The table below lists the longitudinal speed of sound and formation energy of 10 crystals of four elements, as calculated with PET-OMAD-S in UPET.

| crystal | longitudinal speed of sound (km/s) | formation energy (eV/atom) |
|---|---|---|
| AlInAg2Te4 (I-4) | 3.39 | -0.25 |
| Zn3CdTeSe3 (R3m) | 3.95 | -0.56 |
| TaAlSiC (R3m) | 5.92 | -0.23 |
| Zr2NbCN2 (P3m1) | 7.66 | -1.49 |
| GaCuSeS (P-4) | 4.76 | -0.53 |
| Na8Mg3InPb4 (P-6m2) | 2.96 | -0.15 |
| CuAg3Au2Sn6 (R-3) | 3.27 | -0.08 |
| GaInSeS (P2_1) | 3.22 | -0.50 |
| HfTa2MoC4 (Pmm2) | 6.14 | -0.59 |
| CsRbCd8As6 (P2/m) | 3.19 | -0.21 |

The two properties tend to move in opposite directions: where the longitudinal speed of sound is higher, the formation energy is usually lower. Not every pair fits the tendency. The longitudinal speed of sound of TaAlSiC (5.92 km/s) is higher than that of Zn3CdTeSe3 (3.95 km/s), but the formation energy of TaAlSiC, -0.23 eV/atom, is higher than the -0.56 eV/atom found for Zn3CdTeSe3. The highest formation energy in this set belongs to CuAg3Au2Sn6 (-0.08 eV/atom), and the lowest formation energy belongs to Zr2NbCN2 (-1.49 eV/atom). A mean formation energy of -0.77 eV/atom is found for the 3 crystals that contain carbon, and one of -0.33 eV/atom for the remaining crystals.